## Calculated formation energy, volume per atom and density of crystals that contain germanium

Below are the formation energy, volume per atom and density of 14 crystals that contain germanium. They come from PET-OMAD-S calculations in UPET. The mean atomic mass comes from the chemical formula, not from the calculations.

```
crystal        structure  formation energy (eV/atom)  volume per atom (Å³)  density (g/cm³)  mean atomic mass (u)
SiGe3             P2_1/m                       0.013                 21.97            4.647                    61
K4Na4SiGe3As8         C2                      -0.329                 27.55            3.296                    55
Si3Ge6SnPb2           Cm                       0.159                 25.47            5.722                    88
PtIrSiGe          Pmc2_1                      -0.586                 15.10           13.415                   122
Si15Ge              Amm2                       0.002                 20.18            2.540                    31
Ru2SiGe           Pmn2_1                      -0.461                 13.82            9.096                    76
LiGe2N3           Cmc2_1                      -0.470                 11.07            4.857                    32
Ge3SnSb4           P-3m1                       0.123                 24.89            6.867                   103
Cu6GeSn             Pmm2                      -0.017                 13.02            9.130                    72
Ge2SiN4           P2_1/m                      -0.544                 11.71            4.646                    33
Ge5Sn2Pb3            R3m                       0.182                 30.42            6.672                   122
Si4Ge2C               Cm                       0.173                 17.40            3.675                    39
Hf3GeSnC3            R3m                       0.134                 17.68            8.956                    95
TiTaGe4             F222                      -0.424                 15.65            9.186                    87
```

In most cases, a higher formation energy goes with a larger volume per atom. An exception is Si4Ge2C. Its formation energy of 0.173 eV/atom is higher than the -0.329 eV/atom of K4Na4SiGe3As8. Its volume per atom of 17.40 Å³ is smaller than the 27.55 Å³ of K4Na4SiGe3As8. The highest formation energy in the table belongs to Ge5Sn2Pb3 (0.182 eV/atom). The lowest formation energy belongs to PtIrSiGe (-0.586 eV/atom).